Computed density of states near the Fermi level and net spin moment per atom of films with (100) faces that contain nickel

For 9 films with (100) faces that contain nickel, the table reports the density of states near the Fermi level and net spin moment per atom. These are calculated values: SIESTA 5.4.2 was used with PBEsol throughout. The calculations use structures that had first been relaxed with PBE.

```
crystal,crystal structure,film,DOS within 0.2 eV of the Fermi level (states/eV per atom),net moment per atom (μB)
Ni3Pt(100),C2/m,4.2 Å,1.9,0.7
Ni3Pt2(100),C2/m,11.2 Å,1.6,0.6
NiPt(100),C2/m,17.4 Å,1.6,0.6
FeNi3(100),I4/mmm,5.3 Å,1.2,1.3
NiPt2Mo(100),–,"9 Å, Ni at the surface",1.2,0.0
Fe2Ni3(100),C2/m,7.2 Å,1.1,1.5
Fe3Ni2(100),C2/m,5.8 Å,1.1,1.9
MnFeNi2(100),I-4m2,5.3 Å,1.1,2.0
BaCoNiAs2(100),I-4m2,6.1 Å,0.6,0.0
```

The mean net spin moment per atom is 1.7 μB for the 4 crystals that contain iron and 0.4 μB for all the others. Knowing the net spin moment per atom of a crystal in this set does not tell you much about its density of states near the Fermi level.